### Point defects in crystals that contain hafnium: density of states near the Fermi level, distance to the site's neighbours and change in volume per atom

This table reports calculated density of states near the Fermi level, distance to the site's neighbours and change in volume per atom for 12 point defects in crystals that contain hafnium. The calculations were made with PBE in VASP.

```
crystal     crystal structure                      defect  DOS within 0.4 eV of the Fermi level (states/eV per atom)  mean distance to neighbours (Å)  change in volume (%)
Hf3Sb                P6_3/mmc  Bi-doped, cell of 24 atoms                                                        1.0                            3.175                  0.80
HfW2              cubic Laves  Mo-doped, cell of 24 atoms                                                        0.5                            3.173                 -1.08
HfTi2N3                  Immm                     16.7% P                                                        0.4                            2.433                 10.67
ZrHfTi2Si4                 Pm                    6.25% As                                                        0.4                            2.687                  0.42
HfTi3CN3               P4/mmm   S-doped, cell of 32 atoms                                                        0.4                            2.411                  3.30
ZrHfTiN3                 P3m1   O-doped, cell of 24 atoms                                                        0.4                            2.327                  0.11
HfN               zinc blende  Mo-doped, cell of 32 atoms                                                        0.3                            2.169                 -0.78
Hf3TiN4                  R-3m                       25% C                                                        0.3                            2.268                  2.04
Hf2CO                    R-3m                     14.3% N                                                        0.3                            2.318                 -0.25
ZrHfN2                  P-6m2                     16.7% C                                                        0.3                            2.272                  1.36
Hf2CN                    R-3m   S-doped, cell of 28 atoms                                                        0.2                            2.476                  3.29
Hf3As2S3                P-62m  Si-doped, cell of 24 atoms                                                        0.2                            2.855                 -0.59
```

No clear trend links the distances to the site's neighbours in the table to the changes in volume per atom. The change in volume per atom ranges from -1.08 % for Mo-doped HfW2 to 10.67 % for HfTi2N3 with 16.7% P. Averaged over the 7 crystals that contain nitrogen, the change in volume per atom is 2.86 %. For the rest of the table, the mean is -0.14 %. HfTi2N3 with 16.7% P and S-doped HfTi3CN3 have nearly the same distance to the site's neighbours (2.433 Å and 2.411 Å), yet their changes in volume per atom differ clearly: 10.67 % against 3.30 %.